### Calculated density of states near the Fermi level and work function of films with (100) faces

Below, 8 films with (100) faces are listed together with their density of states near the Fermi level and work function. All values were computed in SIESTA 5.4.2 with PBEsol.

```
crystal,crystal structure,film,DOS within 0.2 eV of the Fermi level (states/eV per atom),work function (eV)
GaNi2As(100),Pmn2_1,6.9 Å,0.521,4.6
Ga5W2(100),–,"14 Å, Ga at the surface",0.531,4.5
Al5Cu3Ru2(100),C2/m,18.2 Å,0.423,4.4
Al2Ga13W6(100),–,"14 Å, Al at the surface",0.545,4.3
ZrCoBC(100),–,"10 Å, Co at the surface",0.507,4.1
NbWSi4(100),Cmmm,9.1 Å,0.551,4.1
Nb2CN(100),Imm2,7.6 Å,0.731,3.7
Ta8Pd(100),–,"10 Å, Ta at the surface",1.061,3.3
```

The highest density of states near the Fermi level in the table belongs to Ta8Pd(100) (1.061 states/eV per atom), the lowest density of states near the Fermi level to Al5Cu3Ru2(100) (0.423 states/eV per atom). Density of states near the Fermi level and work function are negatively correlated in this set: crystals whose density of states near the Fermi level is higher mostly have a smaller work function. Compared with Al5Cu3Ru2(100), GaNi2As(100) combines a higher density of states near the Fermi level (0.521 states/eV per atom versus 0.423 states/eV per atom) with a larger work function (4.6 eV versus 4.4 eV), contrary to the tendency stated above.